## Computed elastic constant C44, minimum optical phonon frequency, lattice parameter a and bulk modulus for crystals of space group I-4m2 that contain phosphorus

Calculated values of elastic constant C44, minimum optical phonon frequency, lattice parameter a and bulk modulus are given below for 9 crystals of space group I-4m2 that contain phosphorus. All calculations were performed with PBEsol in GPAW.

| crystal | C44 (GPa) | min. optical phonon at Γ (cm⁻¹) | a (Å) | bulk modulus (GPa) |
|---|---|---|---|---|
| LuCoCuP2 | 95.69 | 128.3 | 3.771 | 161 |
| In2BP3 | 49.37 | 52.5 | 3.744 | 87 |
| Al3AsP2 | 56.08 | 101.5 | 3.922 | 82 |
| Al3As2P | 53.36 | 88.1 | 3.971 | 77 |
| Al2InAsP2 | 50.53 | 77.5 | 4.010 | 76 |
| Al2InAs2P | 46.18 | 62.6 | 4.062 | 71 |
| AlIn2AsP2 | 43.51 | 54.1 | 4.102 | 70 |
| Al2InSbP2 | 44.76 | 67.0 | 4.119 | 68 |
| In3AsP2 | 40.71 | 53.2 | 4.202 | 64 |

The minimum optical phonon frequency is highest for LuCoCuP2 and lowest for In2BP3, with values of 128.3 cm⁻¹ and 52.5 cm⁻¹ respectively. In general, the minimum optical phonon frequency is higher where the elastic constant C44 is higher.

One exception is given by In2BP3 and AlIn2AsP2, with values of elastic constant C44 of 49.37 GPa and 43.51 GPa and values of minimum optical phonon frequency of 52.5 cm⁻¹ and 54.1 cm⁻¹. Here the crystal with the higher elastic constant C44, In2BP3, has the lower minimum optical phonon frequency. Among the listed crystals, 6 contain indium. Their mean minimum optical phonon frequency is 61.1 cm⁻¹, compared with 106.0 cm⁻¹ for the rest.